We calculated the net spin moment per atom, mean nearest-neighbour distance and band gap of 8 crystals that contain oxygen with PBE, using Quantum ESPRESSO, and collected the results in the table below. The mean atomic mass is set by the formula alone, not by the calculations. Measured band gaps are usually larger than those calculated with PBE.

```
crystal,structure,mean atomic mass (u),net moment per atom (μB),mean nearest-neighbour distance (Å),band gap (eV)
Li8V2SbAsO12,C2,22.8,0.2,2.00,0.0
FeAl2O4,spinel,24.8,0.0,1.95,0.0
V3O4,Fd-3m,31.0,0.3,1.96,0.0
NaLuVO4,I4mm,44.7,0.1,1.97,0.0
BaCoSO,Cmcm,61.1,0.7,2.27,0.0
ZnCd2CuO4,P3m1,52.2,0.1,2.04,0.0
KCoO4,I4_1/a,27.0,0.3,1.85,0.4
MgTi2CoO6,R3,27.5,0.3,1.91,0.5
```

- BaCoSO has the largest mean nearest-neighbour distance in the table, at 2.27 Å. KCoO4 has the smallest mean nearest-neighbour distance, at 1.85 Å.
- On the whole, the band gap drops as the mean nearest-neighbour distance rises, though not in every case.
- The tendency does not hold for MgTi2CoO6 and KCoO4. With 1.91 Å, MgTi2CoO6 has a larger mean nearest-neighbour distance than KCoO4 (1.85 Å), while its band gap, 0.5 eV, is larger than that of KCoO4 (0.4 eV).